### Calculated values: effective electron mass, minimum direct gap, formation energy and effective hole mass of crystals that contain magnesium

This table covers 10 crystals that contain magnesium. For each it gives effective electron mass, minimum direct gap, formation energy and effective hole mass, as calculated with r2SCAN using the unnamed code.

```
crystal      structure  electron mass (mₑ)  minimum direct gap (eV)  formation energy (eV/atom)  hole mass (mₑ)
MgPbS2          I4/mcm               0.293                    0.341                     -1.0080           0.329
MgHg2S3           Imm2               0.129                    0.943                     -0.7008           0.304
MgCd2HgS4        I-42m               0.181                    1.612                     -0.8834           0.512
MgHgS2            P3m1               0.149                    1.164                     -0.9375           0.389
Mg3TeS2           P3m1               0.263                    1.938                     -1.4014           0.486
MgWN2         P6_3/mmc               0.477                    1.879                     -1.0751           0.370
MgBeSi2As4         I-4               0.380                    1.476                     -0.3171           0.271
Mg3In2O5F2      I4/mmm               0.416                    2.038                     -2.1474           0.758
Mg2Pb2TeSe3       P3m1               0.651                    1.963                     -0.8570           1.043
BaMgTi2O6          R3m               1.740                    3.020                     -3.1401           1.438
```

Most pairs of crystals follow one pattern. The one with the larger minimum direct gap also has the larger effective hole mass. Not every pair fits. For MgBeSi2As4 the minimum direct gap is 1.476 eV, for MgPbS2 it is 0.341 eV, so MgBeSi2As4 has the larger minimum direct gap. Its effective hole mass, 0.271 mₑ, is still smaller than that of MgPbS2, 0.329 mₑ. BaMgTi2O6 has the largest effective hole mass in the table, 1.438 mₑ. MgBeSi2As4 has the smallest effective hole mass, 0.271 mₑ.